Ionisation energy, minimum direct gap and electron affinity of films with (10-10) faces

Values of ionisation energy, minimum direct gap and electron affinity for 8 films with (10-10) faces are given below. They were computed with GPAW using RPBE. Structure relaxation was carried out with PBEsol prior to the calculations reported here.

```
crystal            crystal structure                   film  ionisation energy (eV)  minimum direct gap (eV)  electron affinity (eV)
SnO2(10-10)                   P3_121                 10.6 Å                     7.3                    1.315                   5.986
BP(10-10)                          –  8 Å, B at the surface                     5.0                    1.769                   4.333
CdSe(10-10)                 wurtzite                 11.2 Å                     5.6                    1.294                   4.270
AlGa3In2N6(10-10)               P31m                 14.8 Å                     5.3                    1.344                   3.925
GaN(10-10)                  wurtzite                  8.3 Å                     5.5                    1.791                   3.780
InAs(10-10)                 wurtzite                  7.4 Å                     4.7                    1.000                   3.720
Sc2GaN3(10-10)                 P-3m1                 10.8 Å                     4.1                    1.315                   3.018
SiC(10-10)                  wurtzite        5.3 Å, H-capped                     5.0                    3.551                   1.548
```

Electron affinity ranges from 1.548 eV for SiC(10-10) to 5.986 eV for SnO2(10-10). Ionisation energy and electron affinity tend to rise together across the table. The tendency does not hold for GaN(10-10) compared with BP(10-10). Although GaN(10-10) has the higher ionisation energy (5.5 eV, against 5.0 eV for BP(10-10)), its electron affinity of 3.780 eV is smaller than the 4.333 eV of BP(10-10).